We calculated the Fermi velocity and density of states near the Fermi level of 12 crystals of space group Fmmm with PBEsol, using FLEUR, and collect the results in the table below. The mean atomic mass is included for reference and is fixed by the formula, independent of the calculations.

```
crystal  mean Fermi velocity (×10⁵ m/s)  mean atomic mass (u)  DOS within 0.2 eV of the Fermi level (states/eV per atom)
MnFe2                               3.0                  55.5                                                        1.2
Ta2V                                4.0                 137.6                                                        1.5
TiW2                                4.6                 138.5                                                        1.0
AlW2                                5.6                 131.6                                                        0.5
Ta2Mo                               5.9                 152.6                                                        0.9
Nb2Mo                               6.2                  93.9                                                        0.8
Al2Mo                               6.2                  50.0                                                        0.6
VW2                                 6.4                 139.5                                                        0.5
ReMo2                               6.6                 126.0                                                        0.9
TaMo2                               7.8                 124.3                                                        0.5
TaW2                                8.0                 182.9                                                        0.4
NbW2                                8.3                 153.5                                                        0.4
```

The highest Fermi velocity in the table belongs to NbW2 (8.3 ×10⁵ m/s) and the lowest Fermi velocity to MnFe2 (3.0 ×10⁵ m/s). A higher Fermi velocity is, for most of the crystals, accompanied by a lower density of states near the Fermi level.

Comparing ReMo2 and AlW2 shows a deviation from this behaviour, since ReMo2 combines a higher Fermi velocity (6.6 ×10⁵ m/s against 5.6 ×10⁵ m/s) with a density of states near the Fermi level that is higher (0.9 states/eV per atom against 0.5 states/eV per atom). The Fermi velocity shows no monotonic trend along VW2 6.4 ×10⁵ m/s, NbW2 8.3 ×10⁵ m/s, TaW2 8.0 ×10⁵ m/s, although only one element changes, descending through its group.